Crystals of space group Cm: effective electron mass, effective hole mass, density and volume per atom

Listed below are 11 crystals of space group Cm together with their effective electron mass, effective hole mass, density and volume per atom. The values come from PBEsol calculations performed in VASP.

| crystal | electron mass (mₑ) | hole mass (mₑ) | density (g/cm³) | volume per atom (Å³) |
|---|---|---|---|---|
| Cd5HgTe6 | 0.033 | 0.089 | 6.17 | 34.272 |
| Zn3CdHgTe5 | 0.051 | 0.118 | 6.28 | 30.350 |
| Zn5Te4Se | 0.084 | 0.194 | 5.68 | 26.767 |
| Al3GaIn2Sb2As4 | 0.043 | 0.092 | 4.82 | 26.517 |
| MgZnCd2Se4 | 0.099 | 0.278 | 4.98 | 26.254 |
| Ga5InAs5P | 0.026 | 0.069 | 5.20 | 23.107 |
| GaIn4BP6 | 0.136 | 0.133 | 4.60 | 21.807 |
| Zn8TeSeS6 | 0.148 | 0.344 | 4.64 | 20.605 |
| Al4GaB3As8 | 0.145 | 0.196 | 4.37 | 19.242 |
| Mg2GeS2O2 | 0.286 | 0.583 | 3.41 | 15.127 |
| Al3B3P2N4 | 0.726 | 0.968 | 3.00 | 10.682 |

The density is highest for Zn3CdHgTe5 and lowest for Al3B3P2N4, with values of 6.28 g/cm³ and 3.00 g/cm³ respectively. Taken as a whole, the entries with a larger volume per atom also show a higher density in most cases. Al3GaIn2Sb2As4 and Ga5InAs5P run counter to this tendency. Al3GaIn2Sb2As4 has the larger volume per atom of the two, 26.517 Å³ against 23.107 Å³, but a lower density, 4.82 g/cm³ against 5.20 g/cm³. The relation used throughout this page is that density equals mean atomic mass over volume per atom. Expressing mass in u and volume in Å³, a factor of 1.6605 converts the ratio to g/cm³. For the 4 entries that contain tellurium, the density averages 5.69 g/cm³. The corresponding mean for the other entries is 4.34 g/cm³.